# Transverse speed of sound, density and mean nearest-neighbour distance across a set of crystals that contain tin

Here are 8 crystals that contain tin with their transverse speed of sound, density and mean nearest-neighbour distance. Every value comes from a PET-OMat-S calculation in UPET.

```
crystal,transverse speed of sound (km/s),density (g/cm³),mean nearest-neighbour distance (Å)
Si7GeSn2C2 (Cm),3.42,3.91,2.14
Si6Ge3Sn2C (Cm),3.19,4.10,2.30
Sn4Te3Se (P4/mmm),1.81,6.14,3.11
Sn2Pb2TeSe2S (Pmmm),1.79,6.80,3.04
CdSnPbSe3 (Cm),1.59,6.83,2.91
SnPb3Te4 (Cmmm),1.58,7.45,3.25
Co2CuAuSn2 (P-3m1),1.50,11.04,2.62
InAg9Sn2 (P-6m2),1.15,9.24,2.94
```

As the density goes up, the transverse speed of sound mostly goes down. Compare Co2CuAuSn2 and InAg9Sn2. The density of Co2CuAuSn2 is higher (11.04 g/cm³ against 9.24 g/cm³), but its transverse speed of sound is higher (1.50 km/s against 1.15 km/s).